# Computed densities of states near the Fermi level of selected crystals that contain magnesium

The calculations used optB88-vdW as implemented in SIESTA 5.4.2. They were carried out for 8 crystals that contain magnesium. The table gives the resulting densities of states near the Fermi level. The geometries come from a prior relaxation with PBE. Unlike the other columns, the mean atomic mass is fixed by the formula.

```
crystal     structure  mean atomic mass (u)  DOS within 0.2 eV of the Fermi level (states/eV per atom)
MgC6           P6/mmm                 13.77                                                      0.089
Li2MgGe2Sn        R3m                 50.36                                                      0.154
Mg2Cu5         I4/mmm                 52.33                                                      0.316
SrMgVO4          I4mm                 32.41                                                      0.330
Y4MgScIr2        R-3m                101.17                                                      0.810
Y4MgScOs2        R-3m                100.67                                                      0.834
Y4MgScRh2        R-3m                 78.84                                                      0.916
Y4MgScFe2        R-3m                 67.07                                                      1.641
```

In most pairs of crystals, the one with the higher density of states near the Fermi level also has the higher mean atomic mass. Y4MgScFe2 does not fit this pattern when set beside Y4MgScIr2. Its density of states near the Fermi level is higher, 1.641 states/eV per atom against 0.810 states/eV per atom. Its mean atomic mass is lower, 67.07 u against 101.17 u. The mean density of states near the Fermi level is 1.050 states/eV per atom for the 4 crystals that contain yttrium. For the rest it is 0.222 states/eV per atom.